Table of elastic constant C33, effective electron mass, shear modulus and Debye temperature for crystals of space group P-3m1

Calculated quantities: elastic constant C33, effective electron mass, shear modulus and Debye temperature. Set: 8 crystals of space group P-3m1. Method: PBE. Program: VASP.

<table>
<tr><th>crystal</th><th>C33 (GPa)</th><th>electron mass (mₑ)</th><th>shear modulus (GPa)</th><th>elastic Debye temperature (K)</th></tr>
<tr><td>YAl2N3</td><td>475.72</td><td>0.372</td><td>115</td><td>735.5</td></tr>
<tr><td>BaSr2Ti3O9</td><td>316.03</td><td>0.585</td><td>107</td><td>638.3</td></tr>
<tr><td>Mg3SO2</td><td>239.95</td><td>0.278</td><td>69</td><td>676.9</td></tr>
<tr><td>ScAlCu2O4</td><td>434.48</td><td>0.584</td><td>54</td><td>502.7</td></tr>
<tr><td>Lu2O3</td><td>193.14</td><td>0.391</td><td>44</td><td>294.6</td></tr>
<tr><td>Sc2GaInO6</td><td>245.89</td><td>0.287</td><td>41</td><td>418.5</td></tr>
<tr><td>MnCdS2</td><td>142.06</td><td>0.843</td><td>21</td><td>257.2</td></tr>
<tr><td>Rb3BrCl2</td><td>18.34</td><td>0.363</td><td>7</td><td>152.2</td></tr>
</table>

The largest value of effective electron mass is found for MnCdS2, the smallest for Mg3SO2. The two values are 0.843 mₑ and 0.278 mₑ. The values of Debye temperature and effective electron mass in the table are not related in a clear way.

Whether each of these crystals can actually be made is not determined by such calculations. Some are known only on paper.